**Density and Fermi velocity for a set of crystals of three elements**

Here we give the density and Fermi velocity of 12 crystals of three elements. The values come from r2SCAN+rVV10 calculations in VASP. The calculations do not give the mean atomic mass. We obtain it from the formula.

| crystal | structure | mean atomic mass (u) | density (g/cm³) | mean Fermi velocity (×10⁵ m/s) |
|---|---|---|---|---|
| SnSbBr | P3m1 | 106.8 | 5.493 | 3.122 |
| NbRuSi | half-Heusler | 74.0 | 7.261 | 3.264 |
| TiTeSe | P3m1 | 84.8 | 5.648 | 3.267 |
| In2SbP | P4mm | 95.6 | 6.182 | 4.820 |
| TiNbMo2 | Heusler | 83.2 | 8.520 | 5.143 |
| MgHfBi2 | R-3m | 155.2 | 9.511 | 5.573 |
| AlAuTe2 | P-3m1 | 119.8 | 8.199 | 6.431 |
| PdPtSe2 | R3m | 114.9 | 9.721 | 6.602 |
| NiAg2Sn | Heusler | 98.3 | 9.884 | 6.953 |
| Li2GaPt | F-43m | 69.7 | 8.622 | 9.113 |
| Li2GaAu | F-43m | 70.1 | 8.034 | 10.924 |
| Zn2AgAu | Heusler | 108.9 | 11.783 | 14.921 |

Zn2AgAu has the highest density in the table, 11.783 g/cm³. SnSbBr has the lowest, 5.493 g/cm³. Crystals with a higher density mostly have a higher Fermi velocity as well. There are exceptions. Li2GaAu and MgHfBi2 are a counterexample. With 9.511 g/cm³ against 8.034 g/cm³, MgHfBi2 has the higher density. But its Fermi velocity is lower: 5.573 ×10⁵ m/s, against 10.924 ×10⁵ m/s for Li2GaAu.